Below are 9 crystals that contain magnesium. Their formation energy, density and band gap come from PBEsol calculations carried out in SIESTA.

```
crystal     structure  formation energy (eV/atom)  density (g/cm³)  band gap (eV)
MgZn5O6            Cm                       −1.83            5.253            1.2
MgSn3O4           P-1                       −1.55            5.280            1.0
Li4MgP2          R-3m                       −0.53            1.415            0.6
MgAg2SnSe4       C2/m                       −0.44            6.538            0.0
CaLiMg2        P4/mmm                       −0.07            1.575            0.0
CaMgMo2Se8        I-4                       −0.52            4.858            0.0
MgAl10In         C2/m                        0.04            3.258            0.0
Li3Mg5           P3m1                       −0.02            1.381            0.0
MgZnNF          P-6m2                       −1.53            4.271            0.0
```

The formation energy ranges from −1.83 eV/atom for MgZn5O6 to 0.04 eV/atom for MgAl10In. A larger band gap tends to go with a lower formation energy in this table. The tendency does not hold for Li4MgP2 and MgZnNF. Although Li4MgP2 has the larger band gap, 0.6 eV compared with 0.0 eV, its formation energy of −0.53 eV/atom is higher than the −1.53 eV/atom of MgZnNF. The 3 crystals that contain lithium have a mean formation energy of −0.21 eV/atom, the others one of −0.97 eV/atom.

These results say nothing about whether each crystal can be made. Several exist only as calculated structures.